# Calculated formation energy and mean nearest-neighbour distance for crystals that contain selenium

The formation energy and mean nearest-neighbour distance of 13 crystals that contain selenium were calculated with LDA, using SIESTA 5.4.2, and are given in the table.

```
crystal            formation energy (eV/atom)  mean nearest-neighbour distance (Å)
Sn2Te3Se (P3m1)                         -0.10                                2.975
Cd2Sn2SeS3 (Cm)                         -0.58                                2.740
CdPbSe2 (P-6m2)                         -0.23                                2.694
GeSnSe4 (C2/m)                          -0.25                                2.629
TiW3Te3Se5 (P3m1)                       -0.44                                2.602
ZnHgTeSe (P3m1)                         -0.21                                2.563
MnGaSe2I (P2/m)                         -0.20                                2.541
Ti3TaSe8 (P-3m1)                        -1.12                                2.537
ZrTiSe2S2 (P3m1)                        -1.48                                2.513
Zn2Cd2TeSe3 (R3m)                       -0.45                                2.511
ZnPbSeS (R3m)                           -0.47                                2.503
Cr2CuAgSe4 (Cm)                         -0.20                                2.432
CuRh2Se4 (spinel)                       -0.30                                2.403
```

Mean nearest-neighbour distance spans from 2.403 Å for CuRh2Se4 to 2.975 Å for Sn2Te3Se. No clear relation between formation energy and mean nearest-neighbour distance shows in this table.